### A table of volume per atom and elastic constant C11 for crystals that contain carbon

The table below lists the volume per atom and elastic constant C11 of 14 crystals that contain carbon. All values were calculated with r2SCAN in VASP 6.6.1.

| crystal | structure | volume per atom (Å³) | C11 (GPa) |
|---|---|---|---|
| Lu3TlC | Pm-3m | 21.583 | 216 |
| Al4CSN2 | I-42m | 12.579 | 250 |
| Ge5C3 | P-43m | 14.411 | 247 |
| Ta2C | CdI2 type | 13.845 | 491 |
| HfWC | P3m1 | 13.976 | 441 |
| Ta3AlC | Pm-3m | 15.595 | 182 |
| Y3TlC | Pm-3m | 23.668 | 185 |
| Cd2C | antifluorite | 16.642 | 194 |
| TiC | zinc blende | 13.171 | 204 |
| Rb2PtC2 | P-3m1 | 26.323 | 40 |
| NbV3C4 | Pm-3m | 9.614 | 663 |
| ZrV3C4 | Pm-3m | 10.034 | 566 |
| Si7C | P-4m2 | 17.356 | 216 |
| WC | rock salt | 10.441 | 762 |

When we compare volume per atom and elastic constant C11, we find that they tend to move in opposite directions: a larger volume per atom mostly goes with a lower elastic constant C11. The trend does not hold for Lu3TlC and Ta3AlC. Although the volume per atom of Lu3TlC is larger (21.583 Å³ compared with 15.595 Å³), its elastic constant C11 of 216 GPa is higher than the 182 GPa of Ta3AlC. Among these crystals, the elastic constant C11 is highest for WC and lowest for Rb2PtC2, with values of 762 GPa and 40 GPa respectively.